Listed in this table are 17 crystals of space group P-4m2 that contain nitrogen, together with their elastic constant C12, elastic constant C33 and volume per atom. All values were calculated with PET-MAD-S 1.6 using UPET 0.3.1.

| crystal | C12 (GPa) | C33 (GPa) | volume per atom (Å³) |
|---|---|---|---|
| InBN2 | 72.42 | 445.56 | 9.9 |
| KYCdN2 | 56.73 | 57.96 | 22.6 |
| Co2BrN | 35.43 | 194.01 | 13.9 |
| LuNbN2F2 | 180.31 | 217.96 | 11.9 |
| GaInN2 | 57.67 | 224.67 | 13.4 |
| YGaN2 | 70.63 | 156.90 | 14.6 |
| Ca3Zr3In2N2 | 51.06 | 163.13 | 20.3 |
| RbYCdN2 | 51.39 | 58.16 | 23.7 |
| NaTiCuN2 | 97.17 | 93.27 | 14.1 |
| GaAlN2 | 43.21 | 291.45 | 10.9 |
| CsZrCuN2 | 101.09 | 93.96 | 19.9 |
| AlBN2 | 39.01 | 535.69 | 8.0 |
| Co2IN | 112.89 | 140.53 | 15.9 |
| KTiCuN2 | 81.48 | 109.99 | 16.0 |
| NaCuSnN2 | 83.33 | 91.79 | 15.4 |
| ZrHfN2F2 | 243.23 | 453.47 | 11.4 |
| In4Sb3N | 36.33 | 73.50 | 28.9 |

No clear relation between the volume per atom and the elastic constant C12 can be discerned in this table.